**Mean nearest-neighbour distance, density of states near the Fermi level and density of crystals that contain tin**

The mean nearest-neighbour distance, density of states near the Fermi level and density shown here were obtained from vdW-DF-C09 calculations in SIESTA for 7 crystals that contain tin.

```
crystal             mean nearest-neighbour distance (Å)  DOS within 0.2 eV of the Fermi level (states/eV per atom)  density (g/cm³)
HfAg5Sn2 (Pmm2)                                   2.932                                                       0.43           10.466
NbAg5Sn2 (Pmm2)                                   2.877                                                       0.54            9.753
Mn3CuAu2Sn2 (Amm2)                                2.734                                                       0.68           11.111
TiNi2Sn (Heusler)                                 2.625                                                       0.66            8.470
MnHg2Sn2 (Fmmm)                                   2.610                                                       0.39           10.372
Cr3Fe3Sn2 (P-6m2)                                 2.449                                                       0.74            8.450
BaNb2SnO6 (P4/mmm)                                2.195                                                       0.30            6.658
```

When the crystals were compared, those with a higher density mostly also had a larger mean nearest-neighbour distance. An exception to this was Mn3CuAu2Sn2: its density (11.111 g/cm³) was higher than that of HfAg5Sn2 (10.466 g/cm³), but its mean nearest-neighbour distance (2.734 Å) was smaller than that of HfAg5Sn2 (2.932 Å).